Calculated density of states near the Fermi level and maximum atomic spin moment for point defects in crystals that contain cobalt

Here we collect 11 point defects in crystals that contain cobalt and list their density of states near the Fermi level and maximum atomic spin moment. All values were calculated with LDA, using CP2K. Keep in mind that the structures were not relaxed with the same method: the relaxation was done with PBEsol.

| crystal | crystal structure | defect | DOS within 0.4 eV of the Fermi level (states/eV per atom) | max. spin moment of an atom (μB) |
|---|---|---|---|---|
| Mn2Co2N | Cmmm | O-doped, cell of 25 atoms | 0.79 | 2.794 |
| ZrCoH3 | Cmcm | 12.5% Ni | 0.44 | 0.000 |
| Ti2Al3Co | Pmm2 | 16.7% Ga | 0.80 | 0.938 |
| Zr6Al16Co7 | Fm-3m | Zr-on-Co antisite (site 1 of 2), cell of 29 atoms | 0.80 | 0.000 |
| Mn2CoNiSb2 | R3m | Bi-doped, cell of 24 atoms | 0.44 | 3.744 |
| Co2Ge | Pnma | 25% As | 0.98 | 0.708 |
| Al2CoNi3 | P4mm | Ga-doped, cell of 24 atoms | 1.18 | 0.000 |
| InCo3BiS2 | R-3m | Sn-doped, cell of 28 atoms | 0.58 | 0.190 |
| CaCo2As2 | I4/mmm | 10% Cu | 0.66 | 0.665 |
| Co | hcp | 6.25% Zn | 0.94 | 1.600 |
| CoNi | P4/mmm | 25% Fe | 1.04 | 2.681 |

Take O-doped Mn2Co2N and Ti2Al3Co with 16.7% Ga. Their densities of states near the Fermi level are close, 0.79 states/eV per atom and 0.80 states/eV per atom, while their maximum atomic spin moments are clearly apart, 2.794 μB and 0.938 μB. The density of states near the Fermi level and the maximum atomic spin moment of these crystals do not follow each other in any clear way. Among the crystals that contain nickel, of which there are 3, the maximum atomic spin moment averages 2.142 μB. The rest of the table averages 0.862 μB.